Films with (11-20) faces, calculated surface energy, work function and band gap

Calculations with r2SCAN in GPAW were carried out for 14 films with (11-20) faces. The table lists the resulting surface energy, work function and band gap.

| crystal | crystal structure | film | surface energy (J/m²) | work function (eV) | band gap (eV) |
|---|---|---|---|---|---|
| Ta2C(11-20) | CdI2 type | 6.2 Å | 3.78 | 3.565 | 0.0 |
| WMoC2(11-20) | P-6m2 | 7.2 Å | 3.72 | 4.484 | 0.0 |
| TaN(11-20) | WC type | 4.4 Å | 3.51 | 4.276 | 0.0 |
| HfNbC2(11-20) | P-6m2 | 4.8 Å | 3.43 | 3.615 | 0.0 |
| ZrVC2(11-20) | R-3m | 6.2 Å | 2.78 | 3.328 | 0.0 |
| HfMoN2(11-20) | P-6m2 | 5.9 Å | 2.40 | 4.010 | 0.0 |
| ZrTi2(11-20) | P-6m2 | 7.0 Å | 2.10 | 4.245 | 0.0 |
| AuPt(11-20) | WC type | 5.6 Å | 1.51 | 5.249 | 0.0 |
| CaSi2(11-20) | R-3m | 9.5 Å | 1.17 | 3.734 | 0.0 |
| SrAlSi(11-20) | P-6m2 | 10.6 Å | 0.96 | 3.676 | 0.0 |
| Ca2N(11-20) | R-3m | 8.9 Å | 0.94 | 2.273 | 0.0 |
| In3Pd2(11-20) | P-3m1 | 9.1 Å | 0.93 | 4.410 | 0.0 |
| PdSe(11-20) | NiAs type | 5.7 Å | 0.56 | 5.036 | 0.0 |
| AlBSb2(11-20) | R3m | 6.0 Å | 0.48 | 4.117 | 0.0 |

The surface energy was highest for Ta2C(11-20) (3.78 J/m²) and lowest for AlBSb2(11-20) (0.48 J/m²). The surface energy and the work function appeared unrelated for this set. The 4 crystals that contain carbon had a mean surface energy of 3.43 J/m², the others one of 1.46 J/m². Ca2N(11-20) (0.94 J/m²) and In3Pd2(11-20) (0.93 J/m²) were nearly equal in surface energy. The work function, however, was 2.273 eV for Ca2N(11-20) and 4.410 eV for In3Pd2(11-20).